Crystals of space group F-43m: computed band gaps

The table below lists the band gaps of 19 crystals of space group F-43m, calculated with HSE06 in the unnamed plane-wave code. Structural relaxation was done separately with PBEsol, and the relaxed structures were used as input. The mean atomic mass in the table is not a result of the calculations but follows directly from the formula.

```
crystal    mean atomic mass (u)  band gap (eV)
TaTeS                     113.5            0.0
MnAlFeNi                   49.1            0.0
MnCoRhGe                   72.4            0.0
SnTeS                      92.8            0.0
Mn2GaCo                    59.6            0.0
KEuHfWO6                   64.9            0.0
Ga2AsN                     57.1            0.0
GaMo4Se8                   83.5            0.0
NbMnAlCo                   58.4            1.2
Ga2AsP                     61.3            1.9
TiNi4SnO8                  37.8            2.8
TiNi4GeO8                  34.5            3.7
GeSnO4                     42.6            3.9
TiNi4SiO8                  31.3            4.2
TiZn4SiO8                  33.2            4.5
SnSiO4                     35.1            4.9
TiSiO4                     23.3            5.9
TiGeO4                     30.7            6.1
ZrSiO4                     30.6            6.4
```

A steady decrease in band gap is seen when one element is replaced by the next one down its group: TiNi4SiO8 4.2 eV, TiNi4GeO8 3.7 eV, TiNi4SnO8 2.8 eV. A larger band gap mostly goes together with a lower mean atomic mass in this table. A counterexample is given by Ga2AsP and MnAlFeNi. Although Ga2AsP has the larger band gap (1.9 eV against 0.0 eV), a higher mean atomic mass is obtained for it (61.3 u against 49.1 u).